### Crystals that contain nickel and their volume per atom, density and bulk modulus

Here we have 11 crystals that contain nickel, and for each one the table lists the volume per atom, density and bulk modulus, which we calculated with PBE in CP2K.

\begin{tabular}{lrrrr}
\hline
crystal & structure & volume per atom (Å³) & density (g/cm³) & bulk modulus (GPa) \\
\hline
NiP2 & C2/c & 15.0 & 4.5 & 108 \\
Al2NiCu & P4/mmm & 12.7 & 5.7 & 137 \\
NiCu2 & fluorite & 13.9 & 7.4 & 112 \\
ZrNi & CsCl type & 16.5 & 7.5 & 141 \\
CoNi2Sn6 & I4/mmm & 21.1 & 7.8 & 79 \\
NiGe & CsCl type & 13.3 & 8.2 & 130 \\
GaNi & CsCl type & 12.5 & 8.5 & 148 \\
NiPtAs4 & P2\_1/c & 17.6 & 8.7 & 122 \\
HfNiSi & half-Heusler & 16.1 & 9.1 & 161 \\
LuNiSb & half-Heusler & 20.8 & 9.5 & 95 \\
LuNiBi & half-Heusler & 22.2 & 11.0 & 81 \\
\hline
\end{tabular}

For volume per atom, the two ends are LuNiBi at 22.2 Å³ and GaNi at 12.5 Å³. A crystal with a larger volume per atom here usually has a lower bulk modulus, though it isn't a strict rule. If you compare ZrNi with NiCu2, it goes against the trend. ZrNi has the larger volume per atom (16.5 Å³ against 13.9 Å³), and still its bulk modulus (141 GPa) is higher than that of NiCu2 (112 GPa). Likewise for HfNiSi and Al2NiCu: HfNiSi comes with the larger volume per atom (16.1 Å³ versus 12.7 Å³), and still the bulk modulus of HfNiSi is higher than that of Al2NiCu, 161 GPa as opposed to 137 GPa.